### Surface energy and density of states near the Fermi level of films with (11-20) faces

For 14 films with (11-20) faces we calculated the surface energy and density of states near the Fermi level with LDA, using GPAW, and the results are collected in the following table.

```
crystal	crystal structure	film	surface energy (J/m²)	DOS within 0.2 eV of the Fermi level (states/eV per atom)
NiSnSb2(11-20)	R3m	8.3 Å	0.237	0.52
SrLaGe4(11-20)	P6/mmm	8.7 Å	0.691	0.51
TaMoC2(11-20)	P-6m2	5.9 Å	3.488	0.69
PtBi(11-20)	NiAs type	6.5 Å	0.943	0.55
Ga2BiAs(11-20)	R3m	6.3 Å	0.571	0.15
Co2Pd(11-20)	CdI2 type	6.4 Å	2.480	1.05
LuCoTeSe(11-20)	P3m1	7.5 Å	1.062	0.98
MoP(11-20)	WC type	9.6 Å	2.874	0.92
YTaC2(11-20)	R-3m	4.9 Å	3.112	0.51
TaNbN2(11-20)	P-6m2	5.8 Å	3.445	0.63
CoPdO2(11-20)	R-3m	8.4 Å	1.996	0.53
NbAlN2(11-20)	R-3m	5.7 Å	3.213	0.46
MgTiB4(11-20)	P6/mmm	7.5 Å	3.713	0.35
PtTe2(11-20)	CdI2 type	4.1 Å	0.819	0.53
```

Of the crystals in the table, Co2Pd(11-20) has the highest density of states near the Fermi level, at 1.05 states/eV per atom, and Ga2BiAs(11-20) has the lowest density of states near the Fermi level, at 0.15 states/eV per atom. Sorting by density of states near the Fermi level leaves the surface energy without a clear pattern. Compare NiSnSb2(11-20) and YTaC2(11-20). Their densities of states near the Fermi level are close, at 0.52 states/eV per atom and 0.51 states/eV per atom, while the surface energy is 0.237 J/m² for NiSnSb2(11-20) and 3.112 J/m² for YTaC2(11-20). The mean density of states near the Fermi level is 0.85 states/eV per atom for the 3 crystals that contain cobalt and 0.53 states/eV per atom for those that do not.